### Band gaps across crystals of space group Pmm2 that contain phosphorus

This table holds calculated values of band gaps for 6 crystals of space group Pmm2 that contain phosphorus. The calculations used PBE and were run in Quantum ESPRESSO. The mean atomic mass column is computed from the chemical formula alone.

```
crystal       mean atomic mass (u)  band gap (eV)
Al7GaAs4P4                    42.6          1.279
Al4GaInAs4P2                  54.5          1.339
GaInAsP                       72.6          0.151
GaInSbP                       84.3          0.000
In2SbP                        95.6          0.000
GaInBiP                      106.1          0.000
```

The band gap and the mean atomic mass tend to move in opposite directions. Where the band gap is larger, the mean atomic mass is mostly lower. Compare Al4GaInAs4P2 and Al7GaAs4P4: the band gap is 1.339 eV for Al4GaInAs4P2 and 1.279 eV for Al7GaAs4P4, while the mean atomic mass is 54.5 u and 42.6 u. Against the tendency, the mean atomic mass of Al4GaInAs4P2 is higher. Crystals that contain arsenic (3 in the table) reach a mean band gap of 0.923 eV, compared with 0.000 eV for the rest.